We calculate the elastic constant C13, shear modulus and maximum zone-centre phonon frequency without LO shift of 13 crystals of space group P4/mmm. We use PET-OMAD-S and run the calculations in UPET. The table below shows the results. The column of mean atomic mass needs no calculation. The formula determines it.

```json
[
  {"crystal": "Zr4AgAu", "C13 (GPa)": 107.82, "mean atomic mass (u)": 111.6, "shear modulus (GPa)": 28.23, "max. phonon at Γ, no LO shift (cm⁻¹)": 203.48},
  {"crystal": "CaMg2AsN", "C13 (GPa)": 29.76, "mean atomic mass (u)": 35.5, "shear modulus (GPa)": 62.79, "max. phonon at Γ, no LO shift (cm⁻¹)": 521.00},
  {"crystal": "Ti6AlInC2", "C13 (GPa)": 72.09, "mean atomic mass (u)": 45.3, "shear modulus (GPa)": 85.80, "max. phonon at Γ, no LO shift (cm⁻¹)": 681.48},
  {"crystal": "Co2IrSi3", "C13 (GPa)": 228.55, "mean atomic mass (u)": 65.7, "shear modulus (GPa)": 53.62, "max. phonon at Γ, no LO shift (cm⁻¹)": 407.66},
  {"crystal": "TaAu", "C13 (GPa)": 168.54, "mean atomic mass (u)": 189.0, "shear modulus (GPa)": 78.43, "max. phonon at Γ, no LO shift (cm⁻¹)": 150.30},
  {"crystal": "Cs2InAuI6", "C13 (GPa)": 13.55, "mean atomic mass (u)": 133.9, "shear modulus (GPa)": 11.29, "max. phonon at Γ, no LO shift (cm⁻¹)": 145.64},
  {"crystal": "Cs2IBr", "C13 (GPa)": 3.24, "mean atomic mass (u)": 118.2, "shear modulus (GPa)": 4.69, "max. phonon at Γ, no LO shift (cm⁻¹)": 76.15},
  {"crystal": "Cs2GaTlCl6", "C13 (GPa)": 15.62, "mean atomic mass (u)": 75.3, "shear modulus (GPa)": 10.81, "max. phonon at Γ, no LO shift (cm⁻¹)": 247.85},
  {"crystal": "Tl2IBr", "C13 (GPa)": 5.48, "mean atomic mass (u)": 153.9, "shear modulus (GPa)": 6.46, "max. phonon at Γ, no LO shift (cm⁻¹)": 64.66},
  {"crystal": "Mg2CdBiCl3", "C13 (GPa)": 22.52, "mean atomic mass (u)": 68.0, "shear modulus (GPa)": 23.30, "max. phonon at Γ, no LO shift (cm⁻¹)": 291.44},
  {"crystal": "SrAgO2", "C13 (GPa)": 30.81, "mean atomic mass (u)": 56.9, "shear modulus (GPa)": 47.16, "max. phonon at Γ, no LO shift (cm⁻¹)": 562.66},
  {"crystal": "ZrHfCN", "C13 (GPa)": 90.96, "mean atomic mass (u)": 73.9, "shear modulus (GPa)": 160.95, "max. phonon at Γ, no LO shift (cm⁻¹)": 571.12},
  {"crystal": "La6MgGa", "C13 (GPa)": 25.63, "mean atomic mass (u)": 115.9, "shear modulus (GPa)": 12.73, "max. phonon at Γ, no LO shift (cm⁻¹)": 180.57}
]
```

At the top of the maximum zone-centre phonon frequency without LO shift scale stands Ti6AlInC2, with 681.48 cm⁻¹. At the bottom stands Tl2IBr, with 64.66 cm⁻¹. The maximum zone-centre phonon frequency without LO shift and the mean atomic mass tend to move in opposite directions. A higher maximum zone-centre phonon frequency without LO shift usually goes with a lower mean atomic mass. Cs2IBr has a maximum zone-centre phonon frequency without LO shift of 76.15 cm⁻¹ and a mean atomic mass of 118.2 u. TaAu has a higher maximum zone-centre phonon frequency without LO shift, 150.30 cm⁻¹. Its mean atomic mass, 189.0 u, is nonetheless higher. This pair goes against the trend. The 3 crystals that contain iodine have a mean maximum zone-centre phonon frequency without LO shift of 95.48 cm⁻¹. The others have a mean of 381.76 cm⁻¹.